### Computed values of density, formation energy and mean nearest-neighbour distance for crystals of space group I-42d

The following table gives calculated values for the density, formation energy and mean nearest-neighbour distance of 16 crystals of space group I-42d. All values come from SevenNet-0 calculations performed in SevenNet 0.13.0.

| crystal | density (g/cm³) | formation energy (eV/atom) | mean nearest-neighbour distance (Å) |
|---|---|---|---|
| Sn3Bi | 7.76 | 0.0133 | 3.113 |
| ZnCuO2 | 5.52 | -0.9211 | 1.986 |
| MnCdTe2 | 5.14 | -0.3004 | 2.780 |
| ZnGeAs2 | 5.08 | -0.1668 | 2.481 |
| Ga2GeSe | 4.92 | -0.2986 | 2.492 |
| BeGeN2 | 4.86 | -0.6840 | 1.802 |
| ZnBeO2 | 4.75 | -2.0954 | 1.756 |
| CuInS2 | 4.64 | -0.4944 | 2.371 |
| Ga2GeS | 4.43 | -0.3093 | 2.457 |
| Si2GeN4 | 4.24 | -0.7283 | 1.768 |
| MgZnO2 | 4.08 | -2.0571 | 1.997 |
| ZnGeP2 | 4.05 | -0.2237 | 2.366 |
| MnCdS2 | 4.01 | -0.6103 | 2.465 |
| ZnSiP2 | 3.34 | -0.3244 | 2.297 |
| BeSiN2 | 3.20 | -1.2737 | 1.760 |
| MgGeP2 | 2.92 | -0.3257 | 2.409 |

The formation energy ranges from -2.0954 eV/atom for ZnBeO2 to 0.0133 eV/atom for Sn3Bi. As a rule, those crystals whose mean nearest-neighbour distance is larger also have a formation energy that is higher. Not every crystal fits. MnCdS2 has a larger mean nearest-neighbour distance than ZnGeP2 (2.465 Å against 2.366 Å), but a lower formation energy (-0.6103 eV/atom against -0.2237 eV/atom).